## Table of distance to the site's neighbours and substitution energy for point defects in crystals that contain bromine

This table covers 15 point defects in crystals that contain bromine. It gives their distance to the site's neighbours and substitution energy, calculated with r2SCAN. The program was the unnamed code.

| crystal | crystal structure | defect | mean distance to neighbours (Å) | substitution energy (eV) |
|---|---|---|---|---|
| Li6BrClO2 | P4/mmm | Ni-doped, cell of 30 atoms | 1.96 | 3.07 |
| NbBr2O | – | Sb-doped, sheet, cell of 32 atoms | 2.18 | 4.46 |
| Ti2BrN | P-6m2 | F-doped, −1% biaxial strain in the (0001) plane, cell of 36 atoms | 2.32 | -0.17 |
| Ru2PS2Br | P2_1 | Se-doped, cell of 24 atoms | 2.48 | -0.13 |
| CdSbS2Br | C2/m | Al-doped, cell of 30 atoms | 2.51 | 0.12 |
| NiBr2 | – | Te-doped, sheet, cell of 36 atoms | 2.61 | 2.16 |
| Cs3Sb2Br9 | P-3m1 | Ge-doped, cell of 28 atoms | 2.71 | 0.72 |
| CdBr2 | – | Au-doped, sheet, cell of 36 atoms | 2.80 | 3.04 |
| PbSbS2Br | C2/m | Cl-doped, cell of 30 atoms | 3.01 | -0.33 |
| SrHBr | P4/nmm | Te-doped, cell of 48 atoms | 3.28 | 3.15 |
| K2Na3Br5 | I4/mmm | Rb-doped, cell of 50 atoms | 3.28 | 0.16 |
| K2AuBr4 | P4/mmm | Rb-doped, cell of 28 atoms | 3.49 | -0.05 |
| Th2BrN2Cl | P2_1/m | S-doped, cell of 24 atoms | 3.51 | 2.13 |
| Ac2BrClO2 | P4mm | S-doped, cell of 24 atoms | 3.64 | 3.04 |
| YBi2BrO4 | P4/mmm | S-doped, cell of 32 atoms | 3.65 | 2.70 |

The substitution energy is highest for Sb-doped NbBr2O, 4.46 eV, and lowest for Cl-doped PbSbS2Br, -0.33 eV. The substitution energy does not predict the distance to the site's neighbours here. No clear tendency is visible. Same substitution energy, nearly: 3.07 eV for Ni-doped Li6BrClO2, 3.04 eV for Au-doped CdBr2. The distance to the site's neighbours, however, is 1.96 Å and 2.80 Å. Split the table. The 4 crystals that contain oxygen average 3.32 eV in substitution energy. The others average 0.98 eV.